Calculated change in volume per atom, density of states near the Fermi level and distance to the site's neighbours of point defects in crystals that contain chromium

The table holds calculated change in volume per atom, density of states near the Fermi level and distance to the site's neighbours for 11 point defects in crystals that contain chromium. The method was PBEsol, and the program was GPAW.

```
crystal     crystal structure                      defect  change in volume (%)  DOS within 0.4 eV of the Fermi level (states/eV per atom)  mean distance to neighbours (Å)
CrCuSe2                   R3m                    14.3% Co                  −0.4                                                      0.355                            2.372
Cr2NiO4                spinel  Au-doped, cell of 28 atoms                   3.5                                                      0.475                            2.149
Cr3MoB4                  Amm2                     16.7% W                   3.2                                                      0.610                            2.277
Cr3Si                   Pm-3n                      25% Zn                   0.8                                                      0.669                            2.520
Cr                        bcc                    12.5% Ti                   4.0                                                      0.676                            2.472
TiCr3Al2C2               P3m1                    16.7% Nb                   4.1                                                      0.682                            2.152
Cr3Ga                   Pm-3n                    12.5% Hg                   1.7                                                      0.711                            2.622
CrAlMo                   I4mm                      20% Si                  −1.7                                                      0.759                            2.782
Cr2AlC               P6_3/mmc  In-doped, cell of 32 atoms                   1.6                                                      0.872                            2.769
Nb2CrCo3             P6_3/mmc                      25% Zn                   0.4                                                      1.218                            2.405
HfCrFe2                P4/mmm                    12.5% Zr                   0.1                                                      1.236                            2.791
```

HfCrFe2 with 12.5% Zr has the largest distance to the site's neighbours in the table, 2.791 Å. The smallest distance to the site's neighbours belongs to Au-doped Cr2NiO4, with 2.149 Å. As a rule, the distance to the site's neighbours is larger in the crystals whose density of states near the Fermi level is higher. The rule is not strict. The trend has exceptions. One is Nb2CrCo3 with 25% Zn. Its density of states near the Fermi level is 1.218 states/eV per atom, above the 0.711 states/eV per atom of Cr3Ga with 12.5% Hg. But its distance to the site's neighbours, 2.405 Å, is smaller than the 2.622 Å of Cr3Ga with 12.5% Hg.